Calculated minimum direct gap and surface energy for films with (110) faces

This brief covers 19 films with (110) faces. The minimum direct gap and surface energy in the table come from my LDA calculations in GPAW 26.7.0.

<table>
<tr><th>crystal</th><th>crystal structure</th><th>film</th><th>minimum direct gap (eV)</th><th>surface energy (J/m²)</th></tr>
<tr><td>GaAs(110)</td><td>Pa-3</td><td>9.7 Å</td><td>0.34</td><td>0.834</td></tr>
<tr><td>CdO(110)</td><td>zinc blende</td><td>10.6 Å</td><td>0.36</td><td>0.963</td></tr>
<tr><td>Pb2SeS(110)</td><td>P4/mmm</td><td>8.9 Å</td><td>0.52</td><td>0.382</td></tr>
<tr><td>InAs(110)</td><td>zinc blende</td><td>10.7 Å</td><td>0.59</td><td>0.651</td></tr>
<tr><td>ZnSnP2(110)</td><td>I-42d</td><td>7.9 Å</td><td>1.03</td><td>0.912</td></tr>
<tr><td>AlSb(110)</td><td>zinc blende</td><td>15.2 Å</td><td>1.18</td><td>0.715</td></tr>
<tr><td>GaP(110)</td><td>zinc blende</td><td>11.5 Å</td><td>1.63</td><td>0.984</td></tr>
<tr><td>AgGaS2(110)</td><td>I-42d</td><td>5.9 Å</td><td>1.66</td><td>0.559</td></tr>
<tr><td>SrO(110)</td><td>rock salt</td><td>9.0 Å</td><td>1.69</td><td>1.438</td></tr>
<tr><td>SnS2(110)</td><td>I-42d</td><td>5.7 Å</td><td>1.77</td><td>0.312</td></tr>
<tr><td>SiS2(110)</td><td>I-42d</td><td>13.3 Å</td><td>2.33</td><td>0.823</td></tr>
<tr><td>Na2S(110)</td><td>antifluorite</td><td>20.3 Å</td><td>2.33</td><td>0.483</td></tr>
<tr><td>KNaH2(110)</td><td>P4/mmm</td><td>12.8 Å</td><td>2.60</td><td>0.161</td></tr>
<tr><td>ZrHfO4(110)</td><td>I4_1/a</td><td>5.3 Å</td><td>2.80</td><td>2.030</td></tr>
<tr><td>Si2N2O(110)</td><td>Cmc2_1</td><td>14.0 Å</td><td>3.92</td><td>2.082</td></tr>
<tr><td>Sc2Si2O7(110)</td><td>C2/m</td><td>15.1 Å</td><td>4.24</td><td>1.165</td></tr>
<tr><td>CsCl(110)</td><td>CsCl type</td><td>11.2 Å</td><td>4.54</td><td>0.237</td></tr>
<tr><td>RbKCl2(110)</td><td>P4/mmm</td><td>12.5 Å</td><td>4.83</td><td>0.163</td></tr>
<tr><td>SrF2(110)</td><td>fluorite</td><td>12.0 Å</td><td>5.76</td><td>0.712</td></tr>
</table>

Sorting by surface energy does not bring the minimum direct gap into any recognisable order. The largest minimum direct gap in the table belongs to SrF2(110), at 5.76 eV, and the smallest to GaAs(110), at 0.34 eV.